# Computed gap between filled and empty levels and defect formation energy of point defects in crystals that contain silicon

The table below lists the gap between filled and empty levels and defect formation energy of 6 point defects in crystals that contain silicon, calculated with PBE in VASP.

\begin{tabular}{lrrrr}
\hline
crystal & crystal structure & defect & gap between filled and empty levels (eV) & defect formation energy (eV) \\
\hline
Ge2SiN4 & I-42d & Si vacancy, cell of 27 atoms & 0.16 & 10.06 \\
Mg2SiSnN4 & I-4 & Si vacancy, cell of 39 atoms & 0.18 & 11.26 \\
MgSiAs2 & I-42d & Li interstitial, cell of 33 atoms & 0.00 & 0.37 \\
MgZnSi2N4 & Pc & N vacancy (site 4 of 4), cell of 31 atoms & 0.37 & 5.05 \\
Si5GeN8 & Pm & Si vacancy (site 4 of 5), cell of 27 atoms & 0.00 & 11.18 \\
Si4SnC5 & I-4m2 & Sn interstitial, cell of 51 atoms & 0.05 & 10.38 \\
\hline
\end{tabular}

In this table, the defect formation energy and the gap between filled and empty levels show no clear relation.

The defect energies are for neutral defects, with atoms exchanged with the pure elements.